Calculated substitution energy and distance to the site's neighbours for point defects in crystals that contain cadmium

Below are 13 point defects in crystals that contain cadmium. For each one, the table gives substitution energy and distance to the site's neighbours. The values come from PBE calculations in VASP 6.6.1.

```
crystal     crystal structure                      defect  substitution energy (eV)  mean distance to neighbours (Å)
Cd2SnO4                  Imma   F-doped, cell of 28 atoms                     −0.97                             2.38
ZnCdTeSe                  R3m  As-doped, cell of 28 atoms                      1.91                             2.56
CdSiAs2                 I-42d  In-doped, cell of 32 atoms                      0.64                             2.71
ZrCd2O4                spinel  Cl-doped, cell of 28 atoms                      2.26                             2.72
MgZnCd2Te4                I-4  Au-doped, cell of 32 atoms                      1.46                             2.78
ZnCdSeS            I2_12_12_1  Br-doped, cell of 32 atoms                      0.91                             2.81
ZnCd2Te3                 P3m1  Mg-doped, cell of 24 atoms                     −0.91                             2.84
Cd2As2O7                 C2/m  Cl-doped, cell of 33 atoms                      1.88                             2.86
ScCd3                P6_3/mmc  Ta-doped, cell of 24 atoms                      2.41                             3.08
Cd4Hg2Se5S               P3m1   I-doped, cell of 36 atoms                      0.57                             3.09
Cd3SeS2                    C2  Te-doped, cell of 24 atoms                      0.53                             3.19
MgCd3                P6_3/mmc  Pb-doped, cell of 24 atoms                      0.38                             3.23
CdPbTe2                  R-3m   I-doped, cell of 28 atoms                     −0.31                             3.37
```

In this table, distance to the site's neighbours and substitution energy show no clear relation. The highest substitution energy in the table belongs to Ta-doped ScCd3. The lowest belongs to F-doped Cd2SnO4.

Defect energies are given for neutral defects, with atoms taken from or added to the pure elements.